Using Quantum ESPRESSO with PBEsol, the density of states near the Fermi level and change in volume per atom were calculated for 16 point defects in crystals that contain zirconium, and the results are collected below.

\begin{tabular}{lrrrr}
\hline
crystal & crystal structure & defect & DOS within 0.4 eV of the Fermi level (states/eV per atom) & change in volume (\%) \\
\hline
Zr2Hf2WC5 & R-3m & 20\% N & 0.264 & -1.4 \\
Zr3Hf2CN4 & R-3m & 16.7\% Ta & 0.295 & -1.3 \\
Zr & hcp & Nb-doped, cell of 36 atoms & 1.201 & -0.7 \\
ZrHf4N5 & I4/mmm & 20\% O & 0.323 & -0.2 \\
ZrCo2Si2 & I4/mmm & 25\% Fe & 0.599 & 0.5 \\
ZrTiPt6 & P6\_3/mmc & Sc-doped, cell of 32 atoms & 0.366 & 0.5 \\
Zr2CS & P6\_3/mmc & 25\% Cl & 0.302 & 0.9 \\
Zr2Hf5N7 & R-3m & 14.3\% C & 0.284 & 1.1 \\
ZrWN2 & P-6m2 & 25\% Sn & 0.400 & 1.4 \\
ZrTiCN & R3m & 25\% B & 0.285 & 2.2 \\
ZrTi2N3 & I4/mmm & Sn-doped, cell of 30 atoms & 0.375 & 2.3 \\
Zr4TiN5 & R-3m & 6.67\% S & 0.362 & 3.1 \\
Zr5HfN6 & P-6m2 & 16.7\% B & 0.367 & 3.3 \\
Zr3CN2 & P-3m1 & Pb-doped, cell of 24 atoms & 0.244 & 3.4 \\
ZrHfTiN3 & P3m1 & 16.7\% S & 0.353 & 8.0 \\
Ba2ZrNbO6 & P4/mmm & 16.7\% Cl & 0.345 & 18.0 \\
\hline
\end{tabular}

No clear relation between density of states near the Fermi level and change in volume per atom is evident in this table. The largest change in volume per atom in the table belongs to Ba2ZrNbO6 with 16.7% Cl (18.0 %). The smallest belongs to Zr2Hf2WC5 with 20% N (−1.4 %).